# Computed substitution energy and maximum gap near the Fermi level for a set of cadmium-doped crystals that contain oxygen

For 19 cadmium-doped crystals that contain oxygen, the substitution energy and maximum gap near the Fermi level were computed with PBEsol. The program used was the unnamed code. The table summarises the results.

```
crystal     crystal structure                      defect  substitution energy (eV)  max. gap near the Fermi level (eV)
HfO2                   P2_1/c  Cd-doped, cell of 24 atoms                    11.055                               3.974
SiO2                   P3_221  Cd-doped, cell of 54 atoms                    10.843                               4.797
La2O3                   P-3m1  Cd-doped, cell of 45 atoms                     7.832                               3.530
AlGaO3                     Cm  Cd-doped, cell of 30 atoms                     4.853                               2.841
LaGaO3                   R-3c  Cd-doped, cell of 30 atoms                     4.562                               3.269
Al3GaO6                    R3  Cd-doped, cell of 40 atoms                     4.555                               4.099
AlGa2InO6                  Cm  Cd-doped, cell of 30 atoms                     4.383                               1.921
CaSc2O4                  Cmcm  Cd-doped, cell of 42 atoms                     4.347                               2.839
Lu3GaO6                   R-3  Cd-doped, cell of 40 atoms                     4.271                               3.339
CaGa2O4                spinel  Cd-doped, cell of 28 atoms                     3.526                               2.485
NbInO4                   P2/c  Cd-doped, cell of 24 atoms                     3.062                               3.223
Zn3GaInO6                 R3m  Cd-doped, cell of 44 atoms                     2.825                               1.022
Ba3In2O5F2             I4/mmm  Cd-doped, cell of 24 atoms                     2.603                               1.512
ScGaCu2O4               P-3m1  Cd-doped, cell of 32 atoms                     2.551                               1.311
Ba2In2O5                 Ima2  Cd-doped, cell of 36 atoms                     2.456                               1.004
ZnGeO3                    R3c  Cd-doped, cell of 40 atoms                     1.129                               1.549
TiZnO3                    R3c  Cd-doped, cell of 40 atoms                     0.905                               2.866
Cu2O                    Pn-3m  Cd-doped, cell of 24 atoms                     0.389                               0.339
Pt2Bi2O7                Fd-3m  Cd-doped, cell of 44 atoms                    -0.158                               0.677
```

The substitution energy ranges from -0.158 eV for Cd-doped Pt2Bi2O7 to 11.055 eV for Cd-doped HfO2. The table suggests a connection between substitution energy and maximum gap near the Fermi level. Crystals with a higher substitution energy usually show a larger maximum gap near the Fermi level as well. The trend does not hold for Cd-doped Zn3GaInO6 and Cd-doped TiZnO3. Although the substitution energy of Cd-doped Zn3GaInO6 is higher (2.825 eV compared with 0.905 eV), its maximum gap near the Fermi level of 1.022 eV is smaller than the 2.866 eV of Cd-doped TiZnO3. It is useful to divide the table into two groups. For the 3 crystals that contain zinc, the mean substitution energy is 1.620 eV. For the other crystals it is 4.446 eV.

Each defect is neutral, and its energy is taken relative to the pure elements, with which atoms are exchanged.